We consider here 12 crystals of three elements, whose Fermi velocity, Drude plasma energy and c-axis product of resistivity and mean free path were computed with r2SCAN in the unnamed plane-wave code and are listed in the table that follows.

```
crystal           mean Fermi velocity (×10⁵ m/s)  Drude plasma energy (eV)  c-axis product of resistivity and mean free path (×10⁻¹⁶ Ω m²)
TaNbC2 (P4/mmm)                              9.1                       7.9                                                           7.167
ZrWGe2 (P-6m2)                               3.9                       4.6                                                          11.265
ZrTiC (R3m)                                  3.2                       3.6                                                          21.050
PtRhRu2 (I4/mmm)                             5.1                       8.9                                                           3.740
TiTa2Al (P4/mmm)                             3.0                       4.5                                                           7.034
ZrHfN2 (P-6m2)                               4.8                       4.9                                                           6.881
TiWN (P3m1)                                  5.5                       5.5                                                           9.144
AgAuSn2 (P-3m1)                             10.5                       7.1                                                          14.679
NbPtMo2 (P4/mmm)                             5.2                       7.1                                                           5.613
TiMoN (P3m1)                                 5.0                       5.0                                                          10.104
WSiC2 (P3m1)                                 4.8                       3.9                                                          19.287
TiTaC (R3m)                                  3.8                       4.6                                                           7.704
```

On the whole, crystals with a higher Drude plasma energy also have a higher Fermi velocity, though the tendency is not without exceptions. Compare PtRhRu2 with AgAuSn2. With 8.9 eV against 7.1 eV, PtRhRu2 has a higher Drude plasma energy, yet its Fermi velocity of 5.1 ×10⁵ m/s is lower than the 10.5 ×10⁵ m/s of AgAuSn2.